**Table of maximum zone-centre phonon frequency without LO shift and formation energy for crystals that contain gallium**

The table below lists maximum zone-centre phonon frequency without LO shift and formation energy for 14 crystals that contain gallium. All values were calculated at the MACE-MPA-0 level with MACE.

```
crystal        structure  max. phonon at Γ, no LO shift (cm⁻¹)  formation energy (eV/atom)
MgZnGa4O8          F-43m                                   651                     -2.1126
Al2Ga2PN3             Cm                                   616                     -0.6402
AlGa4InN6           P3m1                                   710                     -0.5499
GaAgSeO              R3m                                   325                     -0.5466
Sr4AlGa3Si4H4       P3m1                                  1204                     -0.4588
Ga5InN6               R3                                   662                     -0.4247
GaInPt4            P-6m2                                   207                     -0.3949
Ga2AsP               R3m                                   335                     -0.3861
Ga4InP5              I-4                                   349                     -0.3797
NaGaTeSe            P4mm                                   135                     -0.3320
GaIn3Te2S2          F222                                   310                     -0.3187
GaIn2P3               Cm                                   342                     -0.2792
TaGaAs                C2                                   199                     -0.2301
GaSb              P4/mmm                                   103                      0.0941
```

There is a tendency for the formation energy to be lower in crystals whose maximum zone-centre phonon frequency without LO shift is higher, with some exceptions. GaIn2P3 and GaInPt4 do not follow this tendency. GaIn2P3 has the higher maximum zone-centre phonon frequency without LO shift (342 cm⁻¹ against 207 cm⁻¹), but its formation energy (-0.2792 eV/atom) is higher than that of GaInPt4 (-0.3949 eV/atom).